# Mean nearest-neighbour distance, effective electron mass, effective hole mass and density of crystals of three elements

Listed here are 8 crystals of three elements with their mean nearest-neighbour distance, effective electron mass, effective hole mass and density, calculated at the rSCAN level using VASP 6.6.1.

\begin{tabular}{lrrrr}
\hline
crystal & mean nearest-neighbour distance (Å) & electron mass (mₑ) & hole mass (mₑ) & density (g/cm³) \\
\hline
TiSiC2 (R3m) & 1.927 & 0.73 & 1.371 & 3.55 \\
LaYO3 (P3m1) & 2.325 & 1.01 & 1.206 & 6.14 \\
Na2PdC2 (P-3m1) & 1.945 & 0.23 & 0.763 & 3.29 \\
ZrHfO4 (R-3m) & 2.179 & 1.11 & 0.717 & 8.57 \\
Ba2SbCl (R-3m) & 3.421 & 0.43 & 0.711 & 4.47 \\
SrIn2Se4 (Cccm) & 2.680 & 0.23 & 0.703 & 5.04 \\
NaTlCl3 (Fm-3m) & 2.890 & 0.29 & 0.600 & 3.29 \\
LiTlCl3 (Fm-3m) & 2.888 & 0.28 & 0.598 & 3.14 \\
\hline
\end{tabular}

Crystals with a larger effective hole mass mostly have a smaller mean nearest-neighbour distance. The tendency does not hold for Ba2SbCl and LiTlCl3. The effective hole mass is 0.711 mₑ for Ba2SbCl and 0.598 mₑ for LiTlCl3, so it is larger for Ba2SbCl, whereas the mean nearest-neighbour distance of Ba2SbCl (3.421 Å) is larger than that of LiTlCl3 (2.888 Å). The mean nearest-neighbour distance is largest for Ba2SbCl and smallest for TiSiC2, with values of 3.421 Å and 1.927 Å. With an effective hole mass of 0.711 mₑ, Ba2SbCl is close to SrIn2Se4 at 0.703 mₑ. Their mean nearest-neighbour distances, 3.421 Å and 2.680 Å, are clearly different.